## Calculated band gaps for crystals that contain fluorine

Below you find the band gaps of 16 crystals that contain fluorine. None of these values were measured. They were calculated with MS2 in GPAW. All structures had been relaxed in advance. That relaxation used r2SCAN, a different method. The mean atomic mass was not computed by the program. It is simply worked out from the formula.

```
crystal             structure  mean atomic mass (u)  band gap (eV)
KCoF3                  P4/mmm                    31           0.00
RbFeF3       cubic perovskite                    40           0.00
CsAgF3                 I4/mcm                    60           0.00
RbNiF3       cubic perovskite                    40           3.00
RbMnF3       cubic perovskite                    39           3.04
Cs2ZrZn3F12              R-3m                    43           3.96
NaZnF3                   Pnma                    29           3.99
CsScTl2F6                I4/m                    70           4.08
LiZnF3                   Pnma                    26           4.23
Tl2SnF6                 Fm-3m                    71           4.49
K3Mg2CdF9               P-3m1                    30           5.83
K2SnF6                  Fm-3m                    35           6.16
Cs2SnF6                 Fm-3m                    55           6.40
BaLiF3       cubic perovskite                    40           7.01
YF3                 ReO3 type                    36           7.62
AlF3                ReO3 type                    21           8.25
```

Now split the table into two groups. 3 crystals contain rubidium. Their mean band gap is 2.01 eV. The remaining crystals have a mean band gap of 4.77 eV. The band gap does not rise or fall in any clear way with the mean atomic mass. For these crystals, the two seem unrelated. Keep one limit in mind. These calculations do not show whether all of these crystals can be made. Some are known only on paper.